## Crystals of the Cu3Au type and their calculated density and lattice parameter a

The values in the table come from PBE+D4 calculations in VASP and give the density and lattice parameter a of 8 crystals of the Cu3Au type. The mean atomic mass in the table is not a result of the calculations but follows from the formula.

| crystal | density (g/cm³) | mean atomic mass (u) | a (Å) |
|---|---|---|---|
| Tl3Cu | 11.4 | 169 | 4.6195 |
| ScAl3 | 3.1 | 31 | 4.0579 |
| ScRu3 | 9.8 | 87 | 3.8989 |
| ScGa3 | 6.4 | 64 | 4.0436 |
| GdIn3 | 8.5 | 125 | 4.6043 |
| W3Bi | 17.9 | 190 | 4.1322 |
| FeNi3 | 8.9 | 58 | 3.5099 |
| AlC3 | 3.1 | 16 | 3.2402 |

Tl3Cu has the largest lattice parameter a in the table, 4.6195 Å, and AlC3 has the smallest, 3.2402 Å. On the whole, the mean atomic mass rises with the lattice parameter a, with some exceptions. The tendency does not hold for ScAl3 and ScRu3. With 4.0579 Å against 3.8989 Å, ScAl3 has the larger lattice parameter a, yet its mean atomic mass is lower: 31 u against 87 u.